Table of density and volume per atom for crystals that contain cadmium

For 9 crystals that contain cadmium, density and volume per atom were calculated with Stillinger-Weber using LAMMPS 22 Jul 2025. The results are listed below. Mean atomic mass is taken from the formula and is not an output of the calculations.

```
crystal	structure	density (g/cm³)	volume per atom (Å³)	mean atomic mass (u)
Cd3Hg3Te5Se	Cm	6.97	32.9	138.0
Cd7Te5SeS	Cm	5.76	31.6	109.7
Cd6Se5S	Cm	5.61	27.2	91.8
Zn2CdSe3	Cc	5.47	24.3	80.0
Cd4Te3Se	R3m	5.85	32.3	113.9
ZnCd5Se6	P3m1	5.69	26.8	91.8
Cd4TeSeS2	I-4	5.41	27.6	90.0
Cd2HgTe3	Pm	6.60	33.9	134.7
Zn3Cd3Te4Se2	P3m1	5.76	28.9	100.1
```

Values of volume per atom range from 24.3 Å³ for Zn2CdSe3 to 33.9 Å³ for Cd2HgTe3. In most pairs of crystals, the one with the higher mean atomic mass also has the larger volume per atom. ZnCd5Se6 and Cd4TeSeS2 run against this tendency. ZnCd5Se6 has the higher mean atomic mass, 91.8 u against 90.0 u, yet its volume per atom is smaller: 26.8 Å³ against 27.6 Å³. Averaged over the 6 crystals that contain tellurium, volume per atom is 31.2 Å³. Over the other crystals it is 26.1 Å³.